**Computed ionisation energy, electron affinity and band gap for films that contain cadmium**

The table that follows gathers 9 films that contain cadmium together with their ionisation energy, electron affinity and band gap. The values are not measured but calculated, with HSE06 as implemented in VASP. The geometries come from an earlier relaxation with PBEsol.

| crystal | crystal structure | film | ionisation energy (eV) | electron affinity (eV) | band gap (eV) |
|---|---|---|---|---|---|
| CdHgTeS(11-20) | R3m | 8.7 Å | 5.865 | 4.2 | 1.7 |
| Zn2CdSe2S(11-20) | P3m1 | 10.1 Å | 6.400 | 3.6 | 2.8 |
| Rb2CdCl4(100) | I4/mmm | 13.0 Å | 7.058 | 2.5 | 4.5 |
| ZnCdTe2(110) | I-42d | 8.9 Å | 5.723 | 3.2 | 2.5 |
| BaCdAsF(100) | P4/nmm | 10.9 Å | 3.976 | 2.5 | 1.5 |
| ZnCdSe2(010) | Cm | 4.1 Å | 6.537 | 3.2 | 3.4 |
| CdTe(11-20) | wurtzite | 9.2 Å | 5.892 | 3.4 | 2.5 |
| CdO(110) | zinc blende | 9.0 Å | 6.547 | 4.9 | 1.6 |
| Mg4CdS5(100) | I-4m2 | 8.1 Å | 6.819 | 3.1 | 3.7 |

There is a tendency, though not a strict one, for the band gap to increase with the ionisation energy. I note an exception in CdO(110) and ZnCdTe2(110). Although CdO(110) has a higher ionisation energy (6.547 eV) than ZnCdTe2(110) (5.723 eV), its band gap of 1.6 eV is smaller than the 2.5 eV found for ZnCdTe2(110). Although the ionisation energy of ZnCdSe2(010) (6.537 eV) is close to that of CdO(110) (6.547 eV), their band gaps differ markedly, at 3.4 eV and 1.6 eV. The band gap ranges from 1.5 eV for BaCdAsF(100) to 4.5 eV for Rb2CdCl4(100).